# Table of distance to the site's neighbours and substitution energy for boron-doped crystals

Listed below are 20 boron-doped crystals with their distance to the site's neighbours and substitution energy, as obtained from SevenNet-l3i5 calculations in SevenNet.

```
crystal    crystal structure                            defect  mean distance to neighbours (Å)  substitution energy (eV)
Pb2TeS                  R-3m         B-doped, cell of 28 atoms                            2.768                     4.493
Si3N4                   P31c         B-doped, cell of 28 atoms                            1.616                     2.528
Ta2CN                 Cmc2_1         B-doped, cell of 32 atoms                            2.298                     2.442
ZrC                 P6_3/mmc         B-doped, cell of 32 atoms                            2.351                     1.528
ZrHfAl4C5                R3m         B-doped, cell of 33 atoms                            2.111                     1.440
SiGe3                   P3m1         B-doped, cell of 32 atoms                            2.114                     1.221
Si5GeC6                 P3m1         B-doped, cell of 48 atoms                            2.006                     1.006
Ge3Sn                    R3m         B-doped, cell of 28 atoms                            2.244                     0.946
Hf2HC                   R-3m         B-doped, cell of 28 atoms                            2.332                     0.741
HfTa3C4                Pm-3m         B-doped, cell of 32 atoms                            2.296                     0.549
Hf3Nb2C5                R-3m         B-doped, cell of 30 atoms                            2.324                     0.525
SiGe                    C2/m         B-doped, cell of 32 atoms                            2.055                     0.521
Si5Ge2                   R3m         B-doped, cell of 42 atoms                            2.065                     0.467
Ge3N4                   P31c         B-doped, cell of 28 atoms                            1.622                     0.422
TiTa3C4                Pm-3m         B-doped, cell of 32 atoms                            2.266                     0.331
HfNbCN                 P-6m2         B-doped, cell of 32 atoms                            2.310                     0.189
C                          –  B-doped, sheet, cell of 32 atoms                            1.534                    −0.005
Nb2PC               P6_3/mmc         B-doped, cell of 32 atoms                            2.304                    −0.102
Ta2Si           antifluorite         B-doped, cell of 24 atoms                            2.458                    −0.212
ScZnInO4                 R3m         B-doped, cell of 28 atoms                            1.514                    −0.571
```

No clear relation between the substitution energy and the distance to the site's neighbours is seen in this table. Of all entries, B-doped Pb2TeS has the highest substitution energy, at 4.493 eV, and B-doped ScZnInO4 the lowest, at −0.571 eV. Neutral defects are considered, with energies referenced to the pure elements for the atoms exchanged.